This entry records the Young's modulus, Debye temperature, elastic constant C11 and density of 7 crystals that contain oxygen. The values came from LDA calculations run in SIESTA.

| crystal | Young's modulus (GPa) | elastic Debye temperature (K) | C11 (GPa) | density (g/cm³) |
|---|---|---|---|---|
| SrGeO3 (cubic perovskite) | 337 | 697 | 345.2 | 6.33 |
| CdO (wurtzite) | 42 | 199 | 157.1 | 6.79 |
| Li2O (antifluorite) | 172 | 973 | 215.2 | 2.14 |
| LiTaO2 (P6_3/mmc) | 306 | 559 | 507.8 | 10.00 |
| AlInO3 (R3m) | 242 | 599 | 314.6 | 5.90 |
| PbTiO3 (cubic perovskite) | 276 | 518 | 350.1 | 8.52 |
| Mg2ZnCdO4 (R-3m) | 243 | 612 | 307.8 | 6.02 |

At the top of the range for density stood LiTaO2 with 10.00 g/cm³, and at the bottom stood Li2O with 2.14 g/cm³. Crystals with a higher Debye temperature mostly had a lower density. Against this tendency, the density of SrGeO3 (6.33 g/cm³) was higher than that of AlInO3 (5.90 g/cm³), even though SrGeO3 had the higher Debye temperature (697 K against 599 K). LiTaO2 and CdO also went against the trend. LiTaO2 had the higher Debye temperature of the two (559 K against 199 K), but its density was higher, at 10.00 g/cm³ against 6.79 g/cm³ for CdO.